### Results for point defects in crystals that contain titanium: change in volume per atom and distance to the site's neighbours

The following table presents the change in volume per atom and distance to the site's neighbours of 10 point defects in crystals that contain titanium, as calculated with PBEsol using VASP.

| crystal | crystal structure | defect | change in volume (%) | mean distance to neighbours (Å) |
|---|---|---|---|---|
| Ti2AlN | P6_3/mmc | Zn-doped, cell of 32 atoms | 0.0 | 2.888 |
| Ti4AlN3 | P6_3/mmc | 25% Ga | -0.3 | 2.862 |
| Hf2Ti2CN3 | R-3m | 16.7% P | 6.2 | 2.536 |
| HfTiN2 | P4/mmm | Cl-doped, +2% biaxial strain in the (001) plane, cell of 32 atoms | 1.1 | 2.428 |
| TiBeCo2 | Heusler | 25% W | 1.4 | 2.405 |
| TiMoN2 | P-6m2 | 25% Sb | 4.1 | 2.284 |
| Hf2TiCN2 | P-3m1 | Nb-doped, cell of 24 atoms | -0.8 | 2.235 |
| Ti2NbCN2 | Immm | 10% Mo | 0.3 | 2.170 |
| Ba2TiRuO6 | P4/mmm | 16.7% N | -0.1 | 1.930 |
| ZrTiPb2O6 | P4mm | 4.17% N | 0.0 | 1.877 |

Of all the entries, Hf2Ti2CN3 with 16.7% P shows the largest change in volume per atom (6.2 %), while Nb-doped Hf2TiCN2 shows the smallest change in volume per atom (-0.8 %). The change in volume per atom does not follow the distance to the site's neighbours in any recognizable way across the crystals listed.